## Table of effective electron masses for crystals that contain germanium

This page collects the calculated effective electron masses of 14 crystals that contain germanium, obtained with LAK in VASP. Mean atomic masses come from the formulas, not from the calculations.

| crystal | structure | mean atomic mass (u) | electron mass (mₑ) |
|---|---|---|---|
| Cs4GePb3Br12 | Im-3m | 109.2 | 0.24 |
| GePbC2 | P-4m2 | 76.0 | 0.05 |
| Si3Ge5 | R3m | 55.9 | 0.19 |
| HfGe2SnO8 | Cmm2 | 47.5 | 0.30 |
| KBaGeO3F | P-6m2 | 45.2 | 0.54 |
| GeSnO4 | F-43m | 42.6 | 0.33 |
| MgGe2TeO6 | Fm-3m | 39.3 | 0.36 |
| Ge2O3 | P2_1/c | 38.7 | 0.94 |
| ZrTiGe2O6 | Fm-3m | 38.0 | 0.31 |
| HfSi2GeO8 | Immm | 36.3 | 0.39 |
| Si2GeSnO8 | Cmm2 | 31.3 | 0.33 |
| Li2GeTeO6 | R3 | 31.0 | 0.52 |
| Ti2SiGeO8 | Imm2 | 27.0 | 1.57 |
| Si3GeO8 | P2 | 23.7 | 0.43 |

Crystals with a higher mean atomic mass mostly have a smaller effective electron mass. One exception is KBaGeO3F compared with Si2GeSnO8: a higher mean atomic mass (45.2 u against 31.3 u), but a larger effective electron mass (0.54 mₑ against 0.33 mₑ). The 11 crystals that contain oxygen have a mean effective electron mass of 0.55 mₑ, the others one of 0.16 mₑ.